### Crystals of space group Pmmm compared by density, maximum zone-centre phonon frequency without LO shift and Young's modulus

This table holds density, maximum zone-centre phonon frequency without LO shift and Young's modulus for 8 crystals of space group Pmmm. The values come from EAM calculations run in LAMMPS 22 Jul 2025.

```
crystal	density (g/cm³)	max. phonon at Γ, no LO shift (cm⁻¹)	Young's modulus (GPa)
Ni3Pd	9.7	283	152
NiAg2Pd	10.4	210	113
Fe6Co5Ni	8.4	310	171
Al7Pt	5.0	299	96
FeCoPt2	16.3	240	169
FeCoPd2	10.3	252	160
TiTaMo2	10.6	286	224
FeCoNi2	8.7	311	171
```

FeCoNi2 tops the table in maximum zone-centre phonon frequency without LO shift with 311 cm⁻¹, while NiAg2Pd comes last with 210 cm⁻¹. The maximum zone-centre phonon frequency without LO shift and the density tend to move in opposite directions: a higher maximum zone-centre phonon frequency without LO shift usually comes with a lower density. TiTaMo2 and FeCoPd2 go against this. The maximum zone-centre phonon frequency without LO shift is 286 cm⁻¹ for TiTaMo2 and 252 cm⁻¹ for FeCoPd2, while the density is 10.6 g/cm³ for TiTaMo2 and 10.3 g/cm³ for FeCoPd2, so TiTaMo2 has the higher density despite its higher maximum zone-centre phonon frequency without LO shift.